Effective hole mass, mean nearest-neighbour distance and band gap for a set of crystals that contain barium

Values of effective hole mass, mean nearest-neighbour distance and band gap for 11 crystals that contain barium are given below. They were calculated with VASP 6.6.1 at the PBE level.

| crystal | hole mass (mₑ) | mean nearest-neighbour distance (Å) | band gap (eV) |
|---|---|---|---|
| BaPb3Se4 (Pm-3m) | 0.17 | 3.170 | 0.7 |
| Ba3CaH8 (Pm-3m) | 0.38 | 2.549 | 0.6 |
| Ba3Nb2PbO9 (P-3m1) | 0.61 | 2.187 | 2.4 |
| Ba2TaBiS6 (R-3) | 0.91 | 2.626 | 0.9 |
| BaPSe3 (P2_1/c) | 1.09 | 2.436 | 2.2 |
| BaSrHfSnO6 (R-3m) | 1.16 | 2.243 | 2.7 |
| BaCl2 (fluorite) | 1.26 | 3.209 | 5.4 |
| BaCaH4 (Pmn2_1) | 1.42 | 2.405 | 2.5 |
| BaLi4N2 (I4_1/amd) | 2.10 | 2.111 | 0.7 |
| BaO2 (I4/mmm) | 2.90 | 1.903 | 2.3 |
| BaTi2O5 (C2/m) | 3.71 | 1.989 | 1.9 |

In most cases, the crystal with the larger mean nearest-neighbour distance has the smaller effective hole mass. An exception: BaCl2 has a larger mean nearest-neighbour distance than Ba3Nb2PbO9 (3.209 Å against 2.187 Å), yet its effective hole mass of 1.26 mₑ is larger than the 0.61 mₑ of Ba3Nb2PbO9. Splitting the table, the 4 crystals that contain oxygen average 2.09 mₑ in effective hole mass. The others average 1.05 mₑ. For BaTi2O5 the effective hole mass is 3.71 mₑ, the largest value here. For BaPb3Se4 it is 0.17 mₑ, the smallest value.